For 11 elemental crystals, the table gives the elastic constant C12 and shear modulus as calculated in VASP at the SCAN level.

| crystal | C12 (GPa) | shear modulus (GPa) |
|---|---|---|
| Fe (fcc) | 276 | 210.31 |
| Ir (fcc) | 252 | 270.76 |
| Ru (fcc) | 247 | 207.72 |
| Ni (fcc) | 206 | 122.84 |
| Fe (bcc) | 171 | 24.04 |
| Au (fcc) | 162 | 14.16 |
| Mo (bcc) | 160 | 130.02 |
| Cu (fcc) | 143 | 62.94 |
| Zr (fcc) | 76 | 33.62 |
| Ge (Pm-3m) | 34 | 28.98 |
| Sn (diamond) | 31 | 23.07 |

The shear modulus ranges from 14.16 GPa for Au to 270.76 GPa for Ir. There is a tendency for the elastic constant C12 to be higher when the shear modulus is higher. Cu and Fe (bcc) run counter to this tendency. The shear modulus of Cu (62.94 GPa) exceeds that of Fe (bcc) (24.04 GPa), whereas the elastic constant C12 of Cu (143 GPa) is lower than that of Fe (bcc) (171 GPa). Also compare Zr with Au. Although the shear modulus of Zr is higher (33.62 GPa versus 14.16 GPa), its elastic constant C12 is lower (76 GPa versus 162 GPa).